Crystals of four elements: net spin moments per atom

Table of net spin moments per atom for 10 crystals of four elements. The calculations were done in SIESTA 5.4.2 with PBE. Structures come from an earlier relaxation with PBEsol. The mean atomic mass doesn't depend on the calculations at all. It follows from the formula.

```
crystal      structure  net moment per atom (μB)  mean atomic mass (u)
Na4Cr4As3P        Pmm2                     0.770                  46.3
ZrCrCN              Cm                     0.000                  42.3
Nb2Cr3WN6         Cmmm                     0.578                  50.8
Li2FeP2S6         P312                     0.364                  29.5
Li3Ni3AgO8        R-3m                     0.187                  28.9
Sc2FeSbO6           Cm                     0.500                  36.4
Ti2AlBiO6           R3                     0.154                  42.8
Co3CuAg2Ir6         Pm                     0.438                 134.1
Li4Fe3CoO8        R-3m                     0.871                  23.9
La2Zn2CoNi7      P-6m2                     0.148                  73.2
```

Sorting by mean atomic mass leaves the net spin moment per atom column without any clear trend. The net spin moment per atom of Li4Fe3CoO8 is largest in the table at 0.871 μB, while that of ZrCrCN is smallest at 0.000 μB.